**Calculated mean nearest-neighbour distance and elastic constant C13 for crystals that contain zirconium**

I ran PET-OMat-S calculations in UPET for 10 crystals that contain zirconium, and the table gives the resulting mean nearest-neighbour distance and elastic constant C13.

| crystal | structure | mean nearest-neighbour distance (Å) | C13 (GPa) |
|---|---|---|---|
| Mg2ZrHfS6 | R3 | 2.53 | 47.69 |
| ZrInAuPd | P4mm | 2.90 | 59.48 |
| ZrNiGe | P6_3mc | 2.52 | 87.78 |
| Zr3Ag4Ge2 | P-62m | 2.72 | 103.25 |
| ZrPdRuSi2 | I-4m2 | 2.50 | 105.85 |
| ZrN | NiAs type | 2.30 | 113.74 |
| ZrHfAl2Ni2 | P-62m | 2.57 | 118.92 |
| ZrVN2 | R-3m | 2.17 | 159.35 |
| Zr2Ta3CrN6 | P3m1 | 2.21 | 203.11 |
| ZrTi2Nb2N5 | R3m | 2.19 | 214.25 |

Crystals with a larger mean nearest-neighbour distance mostly had a lower elastic constant C13. Zr3Ag4Ge2 and Mg2ZrHfS6 did not fit this. The mean nearest-neighbour distance of Zr3Ag4Ge2 was larger (2.72 Å against 2.53 Å), but its elastic constant C13 was higher, 103.25 GPa against 47.69 GPa. ZrInAuPd had the largest mean nearest-neighbour distance in the table (2.90 Å), and ZrVN2 had the smallest mean nearest-neighbour distance (2.17 Å).